The table lists the density of states near the Fermi level and work function of 15 films with (001) faces. All values were calculated with PBEsol in VASP.

```
crystal       crystal structure                     film  DOS within 0.2 eV of the Fermi level (states/eV per atom)  work function (eV)
Ag(001)                       –  10 Å, Ag at the surface                                                      0.256               4.316
MgZn2(001)                 C2/c                   12.1 Å                                                      0.271               3.770
ZrTi2N3(001)               Immm                   18.4 Å                                                      0.419               3.425
WMo2Si6(001)               Immm                   14.4 Å                                                      0.427               4.868
Pt2As3P(001)                  –   11 Å, P at the surface                                                      0.447               4.928
Zr2TiN3(001)               Immm                    9.4 Å                                                      0.448               2.785
CoRuSi2(001)               P2_1                    9.1 Å                                                      0.472               4.573
TiAu4(001)                 I4/m                    7.9 Å                                                      0.640               4.623
TiB(001)                   Pnma                   11.3 Å                                                      0.697               3.765
Al2Co(001)               I4/mmm                   16.6 Å                                                      0.708               3.052
MnAs(001)                  Pnma                    8.9 Å                                                      0.733               4.718
TiPt(001)                  Pmma                    4.8 Å                                                      0.839               4.292
Y4Ni3Si(001)                  –  11 Å, Si at the surface                                                      0.842               3.352
Fe4Co(001)               I4/mmm                    7.0 Å                                                      1.183               3.955
Ru(001)                     fcc                   13.2 Å                                                      1.332               5.001
```

For these crystals, the density of states near the Fermi level and the work function appear unrelated.